Consider 6 crystals of space group P4/mmm. For each of them, Debye temperature, lattice parameter a and density of states near the Fermi level were calculated with PW91, using SIESTA, and the results are collected in the table.

| crystal | elastic Debye temperature (K) | a (Å) | DOS within 0.2 eV of the Fermi level (states/eV per atom) |
|---|---|---|---|
| GaH2F | 508.1 | 3.456 | 0.066 |
| Sr2NbSnO6 | 491.1 | 4.133 | 0.224 |
| LuGaIn2 | 198.8 | 4.457 | 0.397 |
| LuIn2Ge | 190.9 | 4.335 | 0.403 |
| Ta2Cu | 253.5 | 4.198 | 0.625 |
| LiLaAg2 | 194.6 | 5.227 | 0.669 |

If the rows are compared pairwise, the one with the higher Debye temperature usually has the smaller lattice parameter a. Against the tendency, LuGaIn2 combines a higher Debye temperature than LuIn2Ge (198.8 K against 190.9 K) with a lattice parameter a that is larger (4.457 Å against 4.335 Å).